**Summary of shear modulus and lattice parameter a across crystals of space group I-42m that contain phosphorus**

Below are shear modulus and lattice parameter a of 6 crystals of space group I-42m that contain phosphorus. All values come from PBE calculations run in VASP.

\begin{tabular}{lrr}
\hline
crystal & shear modulus (GPa) & a (Å) \\
\hline
KNa2PS4 & 9.44 & 7.0809 \\
KAg2PS4 & 13.02 & 6.6132 \\
KLi2PS4 & 16.09 & 6.5086 \\
In4As3P & 26.55 & 6.1308 \\
Li3PSe4 & 10.21 & 5.9585 \\
Al4As3P & 41.53 & 5.6746 \\
\hline
\end{tabular}

Crystals with a higher shear modulus mostly have a smaller lattice parameter a. Not every pair follows this. For KLi2PS4 the shear modulus is 16.09 GPa, for Li3PSe4 it is 10.21 GPa, yet the lattice parameter a of KLi2PS4, at 6.5086 Å, is larger than the 5.9585 Å of Li3PSe4. The shear modulus spans 9.44 GPa (KNa2PS4) to 41.53 GPa (Al4As3P).

Caveat: the calculations say nothing on whether all these crystals can be made, and some are paper crystals only.